Calculated density and volume per atom for crystals of the CsCl type

For 12 crystals of the CsCl type, the table gives the density and volume per atom. These values come from calculations with PBEsol+D3, carried out in GPAW. The mean atomic mass is not a calculated result. It follows directly from the formula.

| crystal | density (g/cm³) | volume per atom (Å³) | mean atomic mass (u) |
|---|---|---|---|
| TlI | 7.8 | 35.15 | 165.64 |
| RbAu | 7.8 | 30.06 | 141.22 |
| AlAu | 11.8 | 15.72 | 111.98 |
| TaRu | 15.4 | 15.18 | 141.01 |
| NbRu | 10.7 | 15.07 | 96.99 |
| TiRh | 8.9 | 14.14 | 75.39 |
| AlRu | 8.2 | 12.91 | 64.03 |
| AlRh | 8.4 | 12.91 | 64.95 |
| TiNi | 6.9 | 12.75 | 53.28 |
| AlCu | 6.0 | 12.60 | 45.26 |
| TiCo | 7.2 | 12.30 | 53.40 |
| RuSi | 8.8 | 12.14 | 64.58 |

The volume per atom spans from 12.14 Å³ for RuSi up to 35.15 Å³ for TlI. The volume per atom and the mean atomic mass tend to move together. A larger volume per atom usually comes with a higher mean atomic mass, but not in every case. One exception is TiNi compared with RuSi. Although the volume per atom of TiNi is larger, at 12.75 Å³ against 12.14 Å³, its mean atomic mass of 53.28 u is lower than the 64.58 u of RuSi.